## Computed maximum atomic spin moment and maximum gap near the Fermi level for point defects in crystals that contain gallium

For this sheet I ran PBEsol calculations in Quantum ESPRESSO 7.5 on 13 point defects in crystals that contain gallium. The table gives the resulting maximum atomic spin moment and maximum gap near the Fermi level.

```
crystal,crystal structure,defect,max. spin moment of an atom (μB),max. gap near the Fermi level (eV)
AlGaO3,C2/m,16.7% Ti,0.621,3.41
ScAlGa2O6,R3,"Sc vacancy, cell of 39 atoms",0.411,3.26
Al5GaN6,P31m,5.56% C,0.317,3.22
Ga2O3,Ia-3,"Ga vacancy (site 1 of 2), cell of 39 atoms",0.443,2.19
ScAl2Ga3N6,Cm,"Al vacancy (site 1 of 2), cell of 35 atoms",0.509,1.97
MgGa2O4,R3m,"Mg vacancy (4-fold site), cell of 27 atoms",0.477,1.84
AlGaIn2O6,Cm,"Zn-doped, cell of 30 atoms",0.165,1.74
AlGa2N3,Cm,"Ga vacancy (site 4 of 4), cell of 23 atoms",0.512,1.53
BaGaBH2O3,P6_3/m,25% Ge,0.073,1.47
GaAlN2,R-3m,"N interstitial, cell of 33 atoms",0.111,1.46
GaAlP2,Cm,"Ga vacancy (site 2 of 2), cell of 31 atoms",0.195,1.25
AlGa5N6,P3m1,"Al vacancy, cell of 47 atoms",0.465,0.89
Al2Ga3InN6,P3m1,"Mn-doped, cell of 36 atoms",3.003,0.30
```

The maximum atomic spin moment is largest for Mn-doped Al2Ga3InN6, with 3.003 μB, and smallest for BaGaBH2O3 with 25% Ge, with 0.073 μB. Knowing the maximum gap near the Fermi level of a crystal in this table tells me little about its maximum atomic spin moment.